# Crystals of space group P4_2/m, with computed volume per atom and net spin moment per atom

The table below lists the volume per atom and net spin moment per atom of 9 crystals of space group P4_2/m, as calculated with PBE+U in VASP 6.6.1. Unlike the other columns, the mean atomic mass is obtained from the formula alone and was not calculated.

```
crystal   mean atomic mass (u)  volume per atom (Å³)  net moment per atom (μB)
K2Cr4O9                   28.7                  16.1                      0.00
Cs2V4O9                   40.9                  17.8                      0.27
K2Mn4O9                   29.5                  15.9                      0.80
Rb2Cr4O9                  34.9                  16.7                      0.53
Rb2Mn4O9                  35.6                  16.5                      0.80
Cs2Cr4O9                  41.2                  17.5                      0.53
YFeF6                     32.3                  12.6                      0.62
Rb2V4O9                   34.6                  17.0                      0.27
FeOF                      30.3                  11.3                      0.00
```

- Crystals with a larger volume per atom are generally found to have a higher mean atomic mass as well, although the trend is not followed in every case.
- If K2Cr4O9 is compared with YFeF6, the tendency is seen to be reversed. The volume per atom of K2Cr4O9 (16.1 Å³) is larger than that of YFeF6 (12.6 Å³), whereas its mean atomic mass (28.7 u) is lower than that of YFeF6 (32.3 u).
- A further exception is given by Rb2V4O9 and Rb2Mn4O9: Rb2V4O9 has the larger volume per atom (17.0 Å³ against 16.5 Å³), yet its mean atomic mass of 34.6 u is lower than the 35.6 u found for Rb2Mn4O9.